The table gives calculated values of the ionisation energy, band gap, mean nearest-neighbour distance and surface energy for 7 films with (110) faces that contain nitrogen. The calculations were done in the unnamed plane-wave code with PBE.

| crystal | crystal structure | film | ionisation energy (eV) | band gap (eV) | mean nearest-neighbour distance (Å) | surface energy (J/m²) |
|---|---|---|---|---|---|---|
| Y2Sc3N5(110) | I4/mmm | 9.4 Å | 3.226 | 0.152 | 2.237 | 0.9 |
| Sc3InN4(110) | P4/mmm | 6.8 Å | 3.920 | 1.082 | 2.214 | 1.0 |
| Sc4InN5(110) | I4/mmm | 4.5 Å | 3.722 | 1.008 | 2.151 | 1.0 |
| NbN(110) | I4_1md | 5.1 Å | 2.999 | 0.156 | 2.123 | 2.7 |
| Sc2AlN3(110) | I4/mmm | 11.0 Å | 3.637 | 0.730 | 2.083 | 1.0 |
| NaGe2N3(110) | Cmc2_1 | 15.1 Å | 4.638 | 1.940 | 1.919 | 1.0 |
| AlN(110) | zinc blende | 6.2 Å | 5.719 | 2.450 | 1.832 | 2.2 |

Crystals with a higher ionisation energy mostly have a larger band gap as well, although this is a tendency and not a strict rule. Y2Sc3N5(110) departs from this tendency: its ionisation energy is higher than that of NbN(110) (3.226 eV against 2.999 eV), yet its band gap is smaller (0.152 eV against 0.156 eV). If the table is split, the 4 crystals that contain scandium give a mean band gap of 0.743 eV, and the remaining crystals give 1.515 eV. Among these crystals, the band gap is largest for AlN(110) (2.450 eV) and smallest for Y2Sc3N5(110) (0.152 eV).